## Computed mean nearest-neighbour distance, basal-plane product of resistivity and mean free path and formation energy for crystals of space group P3m1

Calculations with PBE in VASP provided the mean nearest-neighbour distance, basal-plane product of resistivity and mean free path and formation energy of the 8 crystals of space group P3m1 listed here.

```
crystal  mean nearest-neighbour distance (Å)  basal-plane product of resistivity and mean free path (×10⁻¹⁶ Ω m²)  formation energy (eV/atom)
HfWCN                                 2.2220                                                               10.971                     -0.6119
TiWC                                  2.1218                                                               51.869                     -0.4974
TiMoC                                 2.1191                                                               21.483                     -0.4969
TiCrC                                 2.0229                                                               11.931                     -0.3889
NiPdGe                                2.4334                                                                9.682                     -0.2984
CrMoC                                 2.0180                                                                8.522                     -0.0767
FeNi2Pt                               2.5297                                                                5.774                     -0.0024
NiRu                                  2.5412                                                                5.387                      0.1421
```

As a tendency, the basal-plane product of resistivity and mean free path is smaller for the crystals with a higher formation energy. TiMoC and HfWCN run against this tendency. The formation energy is -0.4969 eV/atom for TiMoC and -0.6119 eV/atom for HfWCN, but the basal-plane product of resistivity and mean free path of TiMoC, 21.483 ×10⁻¹⁶ Ω m², is larger than that of HfWCN, 10.971 ×10⁻¹⁶ Ω m². Of the crystals in the table, 3 contain titanium. Their mean basal-plane product of resistivity and mean free path is 28.428 ×10⁻¹⁶ Ω m², while the others average 8.067 ×10⁻¹⁶ Ω m².